For 9 films with (111) faces, the mean nearest-neighbour distance, work function and density of states near the Fermi level were calculated with RPBE in GPAW 26.7.0, and the table gathers the results.

| crystal | crystal structure | film | mean nearest-neighbour distance (Å) | work function (eV) | DOS within 0.2 eV of the Fermi level (states/eV per atom) |
|---|---|---|---|---|---|
| Ni2Rh3(111) | – | 11 Å, Ni at the surface | 2.6067 | 4.68 | 1.85 |
| Rh(111) | – | 11 Å, Rh at the surface | 2.6749 | 5.00 | 1.59 |
| Rh2Ir3(111) | – | 11 Å, Rh at the surface | 2.7070 | 4.94 | 1.36 |
| Cu2Rh3(111) | – | 11 Å, Cu at the surface | 2.6712 | 4.59 | 1.21 |
| Au2Rh3(111) | – | 11 Å, Au at the surface | 2.6749 | 5.05 | 1.20 |
| Ir3Ru2(111) | – | 11 Å, Ru at the surface | 2.6664 | 4.95 | 1.19 |
| Ir(111) | – | 11 Å, Ir at the surface | 2.7070 | 5.38 | 1.17 |
| Co(111) | fcc | 18.3 Å | 2.4887 | 4.84 | 1.10 |
| Pd2Ir3(111) | – | 11 Å, Pd at the surface | 2.7054 | 4.87 | 1.08 |

No clear link between density of states near the Fermi level and work function emerges from these rows. Of all the crystals listed, Ni2Rh3(111) has the highest density of states near the Fermi level (1.85 states/eV per atom) and Pd2Ir3(111) the lowest density of states near the Fermi level (1.08 states/eV per atom).